**Films that contain nickel: maximum atomic spin moment, density of states near the Fermi level and surface energy**

Given below are maximum atomic spin moment, density of states near the Fermi level and surface energy of 9 films that contain nickel, as calculated with PBEsol using FLEUR.

| crystal | crystal structure | film | max. spin moment of an atom (μB) | DOS within 0.2 eV of the Fermi level (states/eV per atom) | surface energy (J/m²) |
|---|---|---|---|---|---|
| ZnFeNi2(110) | Pmmm | 8.1 Å | 2.83 | 0.715 | 1.981 |
| Ni3Pt(111) | Cu3Au type | 8.3 Å | 0.77 | 1.636 | 2.103 |
| NiPd(110) | P4/mmm | 9.4 Å | 0.88 | 1.645 | 2.109 |
| CoNi2(0001) | CdI2 type | 6.0 Å | 1.79 | 1.383 | 2.195 |
| FeCoNi2(110) | Pmmm | 4.0 Å | 2.75 | 1.014 | 2.362 |
| NiPt(11-20) | R-3m | 9.4 Å | 0.92 | 1.578 | 2.385 |
| FeNi(101) | P4/mmm | 10.1 Å | 2.75 | 0.888 | 2.556 |
| Fe2Ni5(100) | C2/m | 10.0 Å | 2.73 | 1.123 | 2.672 |
| Co2Ni(0001) | CdI2 type | 12.0 Å | 1.80 | 1.179 | 2.729 |

At 2.83 μB, the maximum atomic spin moment of ZnFeNi2(110) is the largest in the table. The smallest is that of Ni3Pt(111), at 0.77 μB. A tendency is seen: as the density of states near the Fermi level rises, the maximum atomic spin moment mostly falls. The trend is not followed by NiPd(110) and Ni3Pt(111). The density of states near the Fermi level of NiPd(110) is higher (1.645 states/eV per atom, against 1.636 states/eV per atom for Ni3Pt(111)), while the maximum atomic spin moment of NiPd(110), at 0.88 μB, is larger than the 0.77 μB of Ni3Pt(111).